**Calculated formation energy and density of states near the Fermi level of crystals of space group P2_1/m**

For 9 crystals of space group P2_1/m, the formation energy and density of states near the Fermi level were calculated with PBE using CP2K, and the results are given below. The column for the mean atomic mass is derived from the chemical formula of each crystal.

| crystal | formation energy (eV/atom) | mean atomic mass (u) | DOS within 0.2 eV of the Fermi level (states/eV per atom) |
|---|---|---|---|
| CoNiB2 | -0.2904 | 35 | 0.51 |
| CoPdB2 | -0.0939 | 47 | 0.48 |
| CoPdSi2 | -0.4747 | 55 | 0.33 |
| CoPtB2 | -0.0661 | 69 | 0.50 |
| Ru2SiGe | -0.3477 | 76 | 0.74 |
| Nb2Se3 | -0.8573 | 85 | 0.49 |
| VPt2Si | -0.4353 | 117 | 0.78 |
| Sn3Te2 | -0.0714 | 122 | 0.35 |
| PdPt2Si | -0.3692 | 131 | 0.45 |

The mean atomic mass and the density of states near the Fermi level appear to be unrelated for the crystals listed here.